For 10 crystals of two elements, the volumes per atom were calculated at the PET-MAD-S 1.6 level using UPET 0.3.1. The results are collected in the following table. Note on the columns: the mean atomic mass is obtained from the formula, not from the calculations.

| crystal | structure | volume per atom (Å³) | mean atomic mass (u) |
|---|---|---|---|
| WP | I4_1md | 14.449 | 107 |
| Au3Se2 | P-42_1m | 22.667 | 150 |
| ZnS | rock salt | 16.197 | 49 |
| ZrO2 | Pca2_1 | 11.367 | 41 |
| Ge2C | Imma | 15.198 | 52 |
| SiGe2 | P3m1 | 21.887 | 58 |
| ZnTe | P6_422 | 25.958 | 96 |
| MgO | CsCl type | 9.045 | 20 |
| Sn2Sb | P2 | 28.078 | 120 |
| Si2Sn | I-4m2 | 24.711 | 58 |

The largest volume per atom in the table belongs to Sn2Sb, with 28.078 Å³. The smallest belongs to MgO, with 9.045 Å³. In general, the larger the volume per atom, the higher the mean atomic mass, although the trend is not strict. An exception: SiGe2 has a larger volume per atom than WP (21.887 Å³ and 14.449 Å³), but the mean atomic mass of SiGe2, 58 u, is lower than that of WP, 107 u. A further exception is ZnTe. Its volume per atom is larger than that of Au3Se2 (25.958 Å³ against 22.667 Å³), yet its mean atomic mass is lower (96 u against 150 u).